## Table of work function, surface energy and mean nearest-neighbour distance for films with (11-20) faces

Calculated work function, surface energy and mean nearest-neighbour distance for 7 films with (11-20) faces. Method PBE, program VASP.

```
crystal          crystal structure    film  work function (eV)  surface energy (J/m²)  mean nearest-neighbour distance (Å)
HfMoC(11-20)                  P3m1   4.7 Å               3.409                  2.624                               2.0854
Ta2AsP(11-20)                P-6m2   8.4 Å               4.299                  2.201                               2.5231
Zn3Ag(11-20)                 P-6m2   5.7 Å               4.255                  0.763                               2.5353
Pd2BiSb(11-20)               P-6m2   4.2 Å               3.954                  0.508                               2.6558
CdPt2Sn(11-20)               P-6m2   4.1 Å               4.522                  0.916                               2.6778
PdTe(11-20)              NiAs type  10.5 Å               4.661                  0.476                               2.7222
NaSn2As2(11-20)               R-3m   8.1 Å               4.443                  0.549                               2.7473
```

Of all entries, PdTe(11-20) has the largest work function and HfMoC(11-20) the smallest (4.661 eV and 3.409 eV). In most rows a larger work function goes with a larger mean nearest-neighbour distance. Ta2AsP(11-20) and Pd2BiSb(11-20) go against the trend. Work function: 4.299 eV and 3.954 eV. Mean nearest-neighbour distance: 2.5231 Å and 2.6558 Å, so the mean nearest-neighbour distance of Ta2AsP(11-20) is smaller.